**Calculated mean nearest-neighbour distance, effective hole mass and effective electron mass for crystals that contain sulfur**

Each row is one of 13 crystals that contain sulfur. The columns give mean nearest-neighbour distance, effective hole mass and effective electron mass. Every value was calculated with PBE, using SIESTA.

| crystal | structure | mean nearest-neighbour distance (Å) | hole mass (mₑ) | electron mass (mₑ) |
|---|---|---|---|---|
| AlGaIn2S6 | R3 | 2.456 | 0.7 | 0.079 |
| Zn2SeS | R3m | 2.381 | 0.3 | 0.135 |
| MgHgS2 | P-4m2 | 2.501 | 0.4 | 0.152 |
| Mg2GaCuS4 | I-42m | 2.374 | 0.9 | 0.214 |
| Mg5TeSeS3 | R3m | 2.538 | 0.5 | 0.226 |
| Mg8TeSeS6 | Cm | 2.511 | 0.6 | 0.232 |
| Mg6TeSeS4 | P3m1 | 2.520 | 0.5 | 0.236 |
| BaHgS2 | R-3m | 2.559 | 0.8 | 0.390 |
| Zr2SN2 | P-3m1 | 2.283 | 0.4 | 0.435 |
| SiGe2SnS8 | C2 | 2.243 | 0.8 | 0.487 |
| La2Se2S | P-6m2 | 2.924 | 0.4 | 0.735 |
| K3SbS4 | R3c | 2.697 | 1.8 | 0.779 |
| Sr2SeSO6 | Pm | 1.869 | 2.7 | 0.806 |

Knowing the mean nearest-neighbour distance of a crystal here says little about its effective hole mass.